### Table of calculated mean nearest-neighbour distances for crystals that contain antimony

For 16 crystals that contain antimony, the mean nearest-neighbour distances were calculated with SevenNet-l3i5 using SevenNet 0.13.0. The results are collected in the following table. The mean atomic mass listed in the table is not a result of the calculations but follows directly from the chemical formula.

```
crystal           structure  mean atomic mass (u)  mean nearest-neighbour distance (Å)
AlAuSb4O12             P2/m                  50.2                               2.0276
TaSbO4                 Cmmm                  61.1                               2.0465
TaAg2SbO6               R-3                  61.4                               2.0856
Sr2BiSbO6              C2/m                  60.2                               2.1578
Ba2BiSbO6              C2/m                  70.1                               2.2076
AlGa2InSb2AsP            Cm                  78.8                               2.5154
GaIn2SbP2              P3m1                  80.5                               2.5401
GaCdSbSe                R3m                  95.7                               2.6014
Ga5Sb4As                R3m                  91.1                               2.6069
CuSbTe2                 R3m                 110.1                               2.6913
YGeSbS4               I-4m2                  58.8                               2.7087
TiAlSb2               P-4m2                  79.6                               2.7093
GaAlSb2                C222                  85.1                               2.8519
YPtSb          half-Heusler                 135.2                               2.8685
TiSb2                I4/mcm                  97.1                               2.9053
ScSbTe3                Immm                 109.9                               2.9525
```

In general, the mean nearest-neighbour distance is larger where the mean atomic mass is higher, with some exceptions. One departure from the trend concerns AlGa2InSb2AsP and YGeSbS4. With a mean atomic mass of 78.8 u, AlGa2InSb2AsP lies above YGeSbS4 at 58.8 u, but its mean nearest-neighbour distance, 2.5154 Å, is smaller than that of YGeSbS4, 2.7087 Å. The largest mean nearest-neighbour distance in the table belongs to ScSbTe3 (2.9525 Å), the smallest to AlAuSb4O12 (2.0276 Å).